I've put the band gaps of 16 crystals that contain tellurium into the table below. The figures come from HSE06@PBE calculations run in GPAW. For the geometries, I used structures that had been relaxed with r2SCAN beforehand. Unlike the other values, the mean atomic mass does not depend on the calculations, only on the formula.

| crystal | band gap (eV) | mean atomic mass (u) |
|---|---|---|
| Pb2TeSe (P2/m) | 0.8 | 155 |
| Ge6SnPbTe8 (Cm) | 0.8 | 111 |
| Zn2BeHg3Te6 (Cm) | 0.9 | 126 |
| In2CdTe4 (Ama2) | 1.0 | 122 |
| Cd5Te4Se (R3m) | 1.0 | 115 |
| Zn5HgTe6 (P3m1) | 1.2 | 108 |
| ZnCdTeSe (R3m) | 1.5 | 96 |
| Zn6Cd6Te2SeS9 (P31m) | 1.5 | 70 |
| Cd6TeS5 (C2) | 1.6 | 80 |
| Rb5AgTe3 (P-62m) | 1.7 | 102 |
| MgTe2 (Pa-3) | 1.8 | 93 |
| Mg3TeSeS (P3m1) | 2.3 | 52 |
| Mg4HgTe5 (I-4) | 2.4 | 94 |
| MgTe (P6_422) | 2.5 | 76 |
| LaTeF (P6_3mc) | 2.6 | 95 |
| ZrTeH2O6 (R-3) | 4.6 | 32 |

The table suggests that the band gap tends to be smaller in crystals whose mean atomic mass is higher, at least as a rule. Take LaTeF and Zn6Cd6Te2SeS9, which do not fit: the mean atomic mass of LaTeF is higher (95 u, against 70 u for Zn6Cd6Te2SeS9), whilst its band gap is larger (2.6 eV, against 1.5 eV).